Volume per atom and band gap of selected crystals of space group Imm2 that contain selenium

The volume per atom and band gap of 20 crystals of space group Imm2 that contain selenium were calculated with r2SCAN, using the unnamed plane-wave code, and are collected in the table. The mean atomic mass is not a calculated result. It follows from the formula.

```
crystal	mean atomic mass (u)	volume per atom (Å³)	band gap (eV)
Hg3Te2Se	155.99	33.44	0.00
Hg3TeSeS	140.07	30.22	0.00
GeBi2Te3Se	136.05	33.50	0.15
GeBi2Te2Se2	129.10	32.07	0.21
Hg3SeS2	124.14	27.16	0.00
Zn5Hg2Te6Se	112.33	29.41	0.81
MgSn2Pb2Se5	107.10	27.01	0.27
Zn4CdTe4Se	96.33	28.56	1.53
Cd2HgSeS2	94.75	26.70	0.67
ZnCd4Se5	90.99	27.51	1.11
ZnCd2Se3	87.85	26.65	1.19
In2Se2S	83.93	29.01	1.20
Zn2CdSe3	80.01	24.60	1.46
Zn4BeTe2Se3	76.26	23.81	1.75
ZrHfSi2SeS	72.82	17.91	0.00
Cu2GeSe3	72.77	21.57	0.00
Zn5TeSe3S	72.35	23.17	1.60
ZnCd3SeS3	72.22	24.62	1.50
Zn5TeSe2S2	67.66	22.49	1.65
MgCd2SeS2	65.37	25.57	2.07
```

With almost equal mean atomic masses, 72.82 u for ZrHfSi2SeS and 72.22 u for ZnCd3SeS3, the two still differ clearly in band gap (0.00 eV, 1.50 eV). The band gap tends to fall as the mean atomic mass rises. The tendency does not hold for Zn4CdTe4Se and Cu2GeSe3. Although Zn4CdTe4Se has the higher mean atomic mass of the two (96.33 u, 72.77 u), its band gap of 1.53 eV is larger than the 0.00 eV of Cu2GeSe3. Crystals that contain zinc (9 of them) have an average band gap of 1.40 eV, and the others one of 0.42 eV.